# A table of minimum direct gap, effective electron mass and effective hole mass for crystals that contain magnesium

The table below collects the minimum direct gap, effective electron mass and effective hole mass for 14 crystals that contain magnesium, computed with TPSS in VASP. For the structures, we used ones already relaxed with PBEsol, a separate method from the one used here. Keep in mind that the mean atomic mass is not an output of the calculations, because the formula fixes it.

```
crystal             minimum direct gap (eV)  electron mass (mₑ)  hole mass (mₑ)  mean atomic mass (u)
Mg2SiH2O5 (Imm2)                       5.02                 0.5           6.512                 15.87
MgWO4 (I4_1/amd)                       4.51                 1.7           3.132                 45.36
MgMoO4 (I4_1/amd)                      3.80                 1.6           3.776                 30.71
Mg2SiGeO6 (Cm)                         3.59                 0.4           2.774                 24.53
MgSnO2 (P2_1/m)                        2.49                 0.6           1.173                 43.75
Mg2SiSnN4 (I-4)                        2.47                 0.2           1.066                 31.43
Mg4Te3Se (R3m)                         2.24                 0.2           0.494                 69.87
MgZn2Se3 (I-4m2)                       1.90                 0.1           0.338                 65.33
Mg3Sn2O5 (I4/mmm)                      1.32                 0.3           0.868                 39.03
MgZn2In2O6 (R3m)                       1.04                 0.2           1.268                 43.70
Mg3Cd2Te2Se3 (R3m)                     0.78                 0.2           0.349                 78.98
Mg6Zn2Te7Se (Imm2)                     0.76                 0.3           0.493                 78.05
MgZn2CdO4 (P3m1)                       0.47                 0.2           0.531                 41.43
Mg3Hg2SeS4 (R3m)                       0.40                 0.1           0.254                 68.13
```

- Of all the crystals here, Mg2SiH2O5 gives the largest minimum direct gap, 5.02 eV, and Mg3Hg2SeS4 the smallest minimum direct gap, 0.40 eV.
- As a rough rule in this table, a larger effective hole mass goes along with a larger minimum direct gap, with some exceptions.
- One exception is MgZn2CdO4 against MgZn2Se3: MgZn2CdO4 has the larger effective hole mass (0.531 mₑ against 0.338 mₑ), yet its minimum direct gap is smaller, 0.47 eV against 1.90 eV.
- Here's one grouping: 3 crystals that contain silicon, with a mean minimum direct gap of 3.69 eV, and the others, with a mean of 1.79 eV.